The table summarizes the effective hole mass and effective electron mass computed for 9 crystals of space group P3m1, using the rSCAN method as implemented in VASP 6.6.1. The crystal structures had been relaxed beforehand with PBE. The mean atomic mass column is determined by the formula of each crystal, not by the calculations.

| crystal | hole mass (mₑ) | electron mass (mₑ) | mean atomic mass (u) |
|---|---|---|---|
| Al4Sb3As | 0.2 | 0.1 | 68.5 |
| GdScO3 | 1.0 | 1.0 | 50.0 |
| LaScO3 | 1.9 | 1.0 | 46.4 |
| BaSr2Ti2SnO9 | 1.2 | 1.3 | 44.7 |
| Y3Al2InN6 | 0.5 | 0.2 | 43.3 |
| Al3InP4 | 0.4 | 0.4 | 40.0 |
| Al2Ga3InN6 | 0.7 | 0.2 | 38.5 |
| YScO3 | 1.0 | 1.0 | 36.4 |
| GaAlN2 | 0.7 | 0.2 | 31.2 |

As a general tendency, crystals whose effective hole mass is larger also have a larger effective electron mass. This tendency is not followed by Al2Ga3InN6 and Al3InP4. Although the effective hole mass of Al2Ga3InN6 is larger (0.7 mₑ against 0.4 mₑ), its effective electron mass of 0.2 mₑ is smaller than the 0.4 mₑ of Al3InP4.